For 14 point defects in crystals that contain sulfur I calculated change in volume per atom and maximum gap near the Fermi level with PBE. The runs were done in VASP 6.6.1, and the results are in the table.

```json
[
  {"crystal": "Cd2SeSO8", "crystal structure": "Pm", "defect": "Bi-doped, cell of 24 atoms", "change in volume (%)": 5.0, "max. gap near the Fermi level (eV)": 2.42},
  {"crystal": "Rh2S3", "crystal structure": "R-3c", "defect": "Pb-doped, cell of 30 atoms", "change in volume (%)": 4.3, "max. gap near the Fermi level (eV)": 0.21},
  {"crystal": "Zn2SeS", "crystal structure": "P3m1", "defect": "16.7% Al", "change in volume (%)": 3.1, "max. gap near the Fermi level (eV)": 1.04},
  {"crystal": "MgZnSeS", "crystal structure": "Pmm2", "defect": "Br-doped, cell of 32 atoms", "change in volume (%)": 2.2, "max. gap near the Fermi level (eV)": 1.86},
  {"crystal": "Cd3SeS2", "crystal structure": "P3m1", "defect": "Br-doped, cell of 36 atoms", "change in volume (%)": 1.8, "max. gap near the Fermi level (eV)": 0.73},
  {"crystal": "Lu2CdS4", "crystal structure": "spinel", "defect": "Tl-doped, cell of 28 atoms", "change in volume (%)": 1.7, "max. gap near the Fermi level (eV)": 0.41},
  {"crystal": "ZnS", "crystal structure": "P6_3mc", "defect": "6.25% Al", "change in volume (%)": 1.5, "max. gap near the Fermi level (eV)": 1.95},
  {"crystal": "Zn4SeS3", "crystal structure": "Pm", "defect": "6.25% Ga", "change in volume (%)": 1.5, "max. gap near the Fermi level (eV)": 1.31},
  {"crystal": "Zn6Te5S", "crystal structure": "Cm", "defect": "Cd-doped, cell of 36 atoms", "change in volume (%)": 1.2, "max. gap near the Fermi level (eV)": 0.75},
  {"crystal": "CuSbS2", "crystal structure": "Pnma", "defect": "12.5% Zn", "change in volume (%)": 0.9, "max. gap near the Fermi level (eV)": 0.65},
  {"crystal": "MgPbSeS", "crystal structure": "Cm", "defect": "11.1% Cl, −1.6% biaxial strain in the (11-20) plane", "change in volume (%)": 0.5, "max. gap near the Fermi level (eV)": 0.78},
  {"crystal": "FeS2", "crystal structure": "Pa-3", "defect": "Co-doped, cell of 24 atoms", "change in volume (%)": 0.1, "max. gap near the Fermi level (eV)": 0.35},
  {"crystal": "Pb2SeS", "crystal structure": "R-3m", "defect": "As-doped, cell of 28 atoms", "change in volume (%)": -1.2, "max. gap near the Fermi level (eV)": 0.37},
  {"crystal": "Zn4CdS5", "crystal structure": "R3m", "defect": "6.67% N", "change in volume (%)": -3.4, "max. gap near the Fermi level (eV)": 1.53}
]
```

Of all entries, Bi-doped Cd2SeSO8 has the largest maximum gap near the Fermi level, at 2.42 eV. Pb-doped Rh2S3 has the smallest, at 0.21 eV. There is no discernible trend of change in volume per atom with maximum gap near the Fermi level among these entries. 6 of the crystals contain zinc. Their mean maximum gap near the Fermi level is 1.41 eV, compared with 0.74 eV for the rest.